## Calculated mean nearest-neighbour distance, Young's modulus and bulk modulus for crystals of space group I-4m2 that contain antimony

Listed below are 16 crystals of space group I-4m2 that contain antimony together with their mean nearest-neighbour distance, Young's modulus and bulk modulus, as obtained from calculations with PET-OMat-S in UPET.

| crystal | mean nearest-neighbour distance (Å) | Young's modulus (GPa) | bulk modulus (GPa) |
|---|---|---|---|
| ErSbO4 | 2.034 | 133.5 | 141.06 |
| B8Bi3SbAs4 | 2.183 | 190.9 | 100.91 |
| Ga2InSbN2 | 2.184 | 48.6 | 81.74 |
| CaFeCoSb2 | 2.665 | 74.8 | 71.79 |
| Al3Sb2P | 2.562 | 81.8 | 56.65 |
| Ga7SbAs6 | 2.513 | 88.8 | 56.55 |
| Ga2InSbP2 | 2.503 | 83.5 | 56.32 |
| AlGa2Sb2P | 2.567 | 80.7 | 52.33 |
| InSb | 3.070 | 60.8 | 50.45 |
| GaSb | 2.906 | 65.3 | 49.58 |
| Ga2InSbAs2 | 2.583 | 72.4 | 49.42 |
| Al2InSb2As | 2.644 | 65.9 | 49.12 |
| Al6GaSb7 | 2.696 | 71.2 | 48.74 |
| Al2GaSb3 | 2.695 | 71.8 | 48.23 |
| In5SbAs4 | 2.707 | 60.2 | 45.62 |
| AlIn2Sb3 | 2.792 | 52.0 | 39.80 |

Crystals with a larger mean nearest-neighbour distance tend to have a lower bulk modulus, although the relation is not strict. Against this tendency, InSb has a larger mean nearest-neighbour distance than Al2GaSb3 (3.070 Å and 2.695 Å) but a higher bulk modulus (50.45 GPa and 48.23 GPa). The series Ga2InSbN2 2.184 Å, Ga2InSbP2 2.503 Å, Ga2InSbAs2 2.583 Å replaces one element by successive members further down the same group. The mean nearest-neighbour distance increases with every step. Of all crystals listed, InSb shows the largest mean nearest-neighbour distance (3.070 Å). At the other end of the range stands ErSbO4, with 2.034 Å.